I ran vdW-DF-cx calculations in SIESTA 5.4.2 for 6 crystals of space group P-4m2 that contain antimony, and the table below gives the lattice parameter a and maximum zone-centre phonon frequency without LO shift that came out of them. The mean atomic mass in the table is not a result of the calculations but follows directly from the formula.

| crystal | a (Å) | mean atomic mass (u) | max. phonon at Γ, no LO shift (cm⁻¹) |
|---|---|---|---|
| In2SbN | 3.94 | 91 | 380.9 |
| Al2SbAs | 4.21 | 63 | 357.8 |
| In2SbP | 4.42 | 96 | 277.5 |
| TlNiSb2 | 4.58 | 127 | 270.2 |
| In2SbAs | 4.50 | 107 | 200.2 |
| GaTlSb2 | 4.54 | 129 | 190.9 |

The highest maximum zone-centre phonon frequency without LO shift belongs to In2SbN and the lowest maximum zone-centre phonon frequency without LO shift belongs to GaTlSb2, with values of 380.9 cm⁻¹ and 190.9 cm⁻¹. The mean atomic mass tends to move opposite to the maximum zone-centre phonon frequency without LO shift, in the sense that crystals whose maximum zone-centre phonon frequency without LO shift is higher mostly have a lower mean atomic mass. An example that does not follow the pattern is In2SbN, whose maximum zone-centre phonon frequency without LO shift of 380.9 cm⁻¹ exceeds the 357.8 cm⁻¹ of Al2SbAs, while the mean atomic mass of In2SbN (91 u) is higher than that of Al2SbAs (63 u). Take In2SbN 380.9 cm⁻¹, In2SbP 277.5 cm⁻¹, In2SbAs 200.2 cm⁻¹, where one element moves down its group and the rest stay the same. The maximum zone-centre phonon frequency without LO shift goes down at every step.